Results for crystals that contain germanium: volume per atom and formation energy

The table lists volume per atom and formation energy for 15 crystals that contain germanium, calculated with PBE in Quantum ESPRESSO.

| crystal | volume per atom (Å³) | formation energy (eV/atom) |
|---|---|---|
| Ti2TaRu3Ge3 (Amm2) | 15.33 | −0.530 |
| GeSn (NiAs type) | 25.19 | 0.199 |
| Zr2SiGeO8 (I-4) | 10.42 | −2.761 |
| Ti3GeO8 (Cm) | 11.91 | −2.665 |
| Si4Ge3C (P3m1) | 18.86 | 0.289 |
| HgGeAsN (P3m1) | 20.68 | 0.425 |
| TiGe2 (Immm) | 16.35 | −0.274 |
| LiGeBO4 (I-4) | 10.34 | −2.093 |
| CaNi2Ge2 (I4/mmm) | 16.83 | −0.537 |
| ZrTiGe2 (P-6m2) | 19.09 | −0.616 |
| Al2SiGeO7 (Cm) | 10.74 | −2.504 |
| Si5Ge (Imm2) | 20.90 | 0.010 |
| SiGeSn2N4 (Pma2) | 13.68 | −0.148 |
| Ni2CuGe2 (Pmma) | 13.31 | −0.206 |
| CaBe2Ge2 (P4/nmm) | 16.03 | −0.266 |

Of all entries, HgGeAsN has the highest formation energy (0.425 eV/atom) and Zr2SiGeO8 the lowest formation energy (−2.761 eV/atom). In most pairs, the crystal with the higher formation energy also has the larger volume per atom.

The tendency does not hold for SiGeSn2N4 and ZrTiGe2. The formation energy of SiGeSn2N4 is higher, at −0.148 eV/atom against −0.616 eV/atom, but its volume per atom is smaller: 13.68 Å³ against 19.09 Å³. Averaged over the 4 crystals that contain oxygen, the formation energy is −2.506 eV/atom, against −0.150 eV/atom for the rest.